### Calculated values of minimum optical phonon frequency, band gap and formation energy: crystals of space group Cmmm

The following values of minimum optical phonon frequency, band gap and formation energy for 7 crystals of space group Cmmm are calculated, not measured. The calculations used WC as implemented in SIESTA. Unlike the other columns, the mean atomic mass is fixed by the formula and was not calculated.

| crystal | min. optical phonon at Γ (cm⁻¹) | band gap (eV) | mean atomic mass (u) | formation energy (eV/atom) |
|---|---|---|---|---|
| ScTaO4 | 38 | 2.46 | 48.32 | -3.394 |
| HfGeO4 | 114 | 1.32 | 52.52 | -2.557 |
| LiAg2Br3 | 23 | 0.95 | 77.07 | -0.847 |
| TaNbAl6 | 145 | 0.00 | 54.47 | -0.371 |
| Cd2PbS3 | -108 | 0.00 | 88.03 | -0.338 |
| Hg4TeSe3 | -38 | 0.00 | 145.86 | -0.200 |
| GaIn3 | 26 | 0.00 | 103.55 | 0.018 |

On the whole, the minimum optical phonon frequency tends to be lower where the mean atomic mass is higher. TaNbAl6 does not follow this pattern: its mean atomic mass is higher than that of ScTaO4 (54.47 u against 48.32 u), yet its minimum optical phonon frequency is higher (145 cm⁻¹ against 38 cm⁻¹).

Imaginary frequencies are listed here as negative numbers, and any such entry means that this form of the structure is not stable.